The table lists the change in volume per atom and distance to the site's neighbours of 18 point defects in crystals that contain bismuth, calculated with PET-OMat-S in UPET 0.3.1.

\begin{tabular}{lrrrr}
\hline
crystal & crystal structure & defect & change in volume (\%) & mean distance to neighbours (Å) \\
\hline
In5Bi2P3 & I-4m2 & 20\% Si & -5.269 & 2.567 \\
LuYBiAs & R3m & 25\% S & -4.306 & 2.988 \\
BaBiO3 & C2/m & K-doped, cell of 30 atoms & -1.719 & 2.963 \\
BiFeO3 & R3c & Be-doped, cell of 40 atoms & -0.506 & 2.185 \\
GaFe6Bi & P-6m2 & Ni-doped, cell of 24 atoms & -0.411 & 2.666 \\
ZnAlCu12Bi2 & P-6m2 & 16.7\% Pb & -0.381 & 2.751 \\
LiRuBi2O6 & P2\_1/c & Sn-doped, cell of 40 atoms & -0.027 & 2.401 \\
Ti4Bi2O11 & C2/m & Cd-doped, cell of 51 atoms & 0.217 & 2.364 \\
BaLiBi & P-62m & 11.1\% Cd & 0.221 & 3.637 \\
FeRuBi2O6 & R3 & Pt-doped, cell of 40 atoms & 0.355 & 2.054 \\
Ga4Bi3As & Amm2 & S-doped, cell of 32 atoms & 0.618 & 2.629 \\
Na3BiO4 & Cmmm & 25\% N, −0.8\% biaxial strain in the (001) plane & 0.723 & 2.394 \\
Ba6Bi3O2 & I4/mmm & Mo-doped, cell of 33 atoms & 0.981 & 3.841 \\
YBi2ClO4 & P4/mmm & Br-doped, cell of 32 atoms & 1.036 & 3.658 \\
BiVO4 & I4\_1/amd & 12.5\% W & 1.281 & 1.811 \\
K2NbBiO6 & Fm-3m & N-doped, cell of 30 atoms & 1.298 & 2.144 \\
PtBi2 & Pa-3 & 25\% Ag & 2.677 & 2.957 \\
Bi2SeO2 & I4/mmm & C-doped, cell of 25 atoms & 4.334 & 3.653 \\
\hline
\end{tabular}

- Of all entries, the largest change in volume per atom belongs to C-doped Bi2SeO2 (4.334 %) and the smallest change in volume per atom to In5Bi2P3 with 20% Si (-5.269 %).
- Knowing the distance to the site's neighbours of one of these crystals gives little indication of its change in volume per atom.
- The distance to the site's neighbours hardly distinguishes LuYBiAs with 25% S from PtBi2 with 25% Ag, at 2.988 Å and 2.957 Å, whereas the change in volume per atom differs clearly: -4.306 % against 2.677 %.